A table of films that contain tungsten with their work function and mean nearest-neighbour distance

The table below lists the work function and mean nearest-neighbour distance of 8 films that contain tungsten, as calculated with PBE in VASP 6.6.1.

```
crystal            crystal structure                    film  work function (eV)  mean nearest-neighbour distance (Å)
TaW(110)                   CsCl type                   6.9 Å                 4.7                                2.777
Nb3W(110)                      Fm-3m                   6.9 Å                 4.6                                2.784
Ta2W(110)                     P4/mmm                   4.6 Å                 4.5                                2.663
WMoSi3Ge(110)                   P4mm                   4.6 Å                 4.5                                2.546
Hf3WO8(100)                     Cmmm                   6.8 Å                 4.3                                1.967
Zr3Ru2WSi3(010)                 Amm2                  17.8 Å                 3.9                                2.579
CrW4(0001)                      R-3m                   4.5 Å                 3.9                                2.480
Hf3Ta2W5C5(11-20)                  –  8 Å, Ta at the surface                 3.8                                2.115
```

The largest mean nearest-neighbour distance in the table belongs to Nb3W(110) (2.784 Å), the smallest to Hf3WO8(100) (1.967 Å). A general tendency may be observed here: the larger the work function, the larger, as a rule, the mean nearest-neighbour distance. One exception is Hf3WO8(100). Its work function of 4.3 eV exceeds the 3.9 eV of Zr3Ru2WSi3(010), while its mean nearest-neighbour distance, at 1.967 Å, is smaller than that of Zr3Ru2WSi3(010), at 2.579 Å.